# Calculated lattice parameter a, formation energy and transverse speed of sound of crystals of space group Pnnm

Each of the 9 crystals of space group Pnnm below appears with its lattice parameter a, formation energy and transverse speed of sound, computed with PBEsol in GPAW 26.7.0.

```
crystal  a (Å)  formation energy (eV/atom)  transverse speed of sound (km/s)
FeP2     4.936                       −0.68                               5.6
FeAs2    5.259                       −0.34                               4.0
FeSe2    4.731                       −0.46                               3.7
RuAs2    5.433                       −0.42                               3.7
OsSe2    4.835                       −0.23                               3.1
PtGe2    5.780                       −0.39                               2.3
InS      4.370                       −0.55                               2.0
InSe     4.451                       −0.47                               1.8
LiAuS2   6.161                       −0.50                               1.3
```

Among these crystals, the highest formation energy belongs to OsSe2, at −0.23 eV/atom, and the lowest to FeP2, at −0.68 eV/atom. The lattice parameter a and the formation energy show no clear relation in this table.